Effective electron mass and band gap of crystals that contain sodium

We calculated the effective electron mass and band gap of 6 crystals that contain sodium with rev-vdW-DF2, using CP2K, and collected the results in the table. The structures themselves were relaxed with r2SCAN, not with the method used for the values. The mean atomic mass is not a calculated result. It follows directly from the formula.

```
crystal	structure	electron mass (mₑ)	band gap (eV)	mean atomic mass (u)
Na2Hf3Cl8	R3m	0.74	0.296	66.54
NaTaN2	R-3m	0.64	1.435	57.99
Na3BN2	P2_1/c	0.45	1.691	17.97
NaLiSn4Cl10	I422	0.58	2.747	53.70
NaCO2	P2_1/c	2.52	3.385	16.75
Na2MoO4	spinel	4.43	4.462	29.42
```

The band gap ranges from 0.296 eV for Na2Hf3Cl8 up to 4.462 eV for Na2MoO4. Crystals with a higher mean atomic mass mostly have a smaller band gap. One pair that goes against it is NaLiSn4Cl10 (mean atomic mass 53.70 u, band gap 2.747 eV) and Na3BN2 (mean atomic mass 17.97 u, band gap 1.691 eV). NaLiSn4Cl10 has the higher mean atomic mass, yet its band gap is larger.